The effective electron mass and mean nearest-neighbour distance below were calculated for 9 crystals that contain tellurium with LAK, using VASP 6.6.1.

| crystal | structure | electron mass (mₑ) | mean nearest-neighbour distance (Å) |
|---|---|---|---|
| KLaTeS | R3m | 0.7 | 3.141 |
| Mg2Cd2TeSe3 | Cm | 0.2 | 2.645 |
| Zn2TeSe | P-4m2 | 0.1 | 2.580 |
| Mg2TeS | Cm | 0.3 | 2.557 |
| Mg4TeS3 | Cm | 0.3 | 2.498 |
| Pb2TeO5 | C2/m | 0.6 | 2.022 |
| Ba2WTeO8 | I-4 | 0.9 | 1.974 |
| Ca2WTeO8 | I-4 | 1.1 | 1.928 |
| KTeCN | Pbcm | 0.9 | 1.829 |

KLaTeS has the largest mean nearest-neighbour distance in the table, 3.141 Å, and KTeCN the smallest mean nearest-neighbour distance, 1.829 Å. Crystals with a larger effective electron mass mostly have a smaller mean nearest-neighbour distance. One exception is KLaTeS compared with Mg2TeS: a larger effective electron mass (0.7 mₑ against 0.3 mₑ), but a larger mean nearest-neighbour distance (3.141 Å against 2.557 Å).